The table lists the longitudinal speed of sound and maximum zone-centre phonon frequency without LO shift of 9 crystals of space group P2/m, calculated with PBE in the unnamed plane-wave code.

```
crystal    longitudinal speed of sound (km/s)  max. phonon at Γ, no LO shift (cm⁻¹)
Ca3Mg3N4                                  7.1                                682.41
ZrSi3O8                                  10.0                                885.75
NbVW2                                     5.0                                274.72
ReW3                                      5.1                                208.73
Ge4Te2SeS                                 4.4                                171.64
TiVW2                                     4.9                                276.36
NbMo5                                     6.3                                258.19
ZrHf3O8                                   6.4                                762.48
Pb4Te2SeS                                 3.2                                148.12
```

ZrSi3O8 had the highest longitudinal speed of sound in the table (10.0 km/s), and Pb4Te2SeS had the lowest longitudinal speed of sound (3.2 km/s). A higher maximum zone-centre phonon frequency without LO shift generally went together with a higher longitudinal speed of sound. TiVW2 was an exception when compared with ReW3. Its maximum zone-centre phonon frequency without LO shift was higher, 276.36 cm⁻¹ against 208.73 cm⁻¹, and yet its longitudinal speed of sound was lower, 4.9 km/s against 5.1 km/s.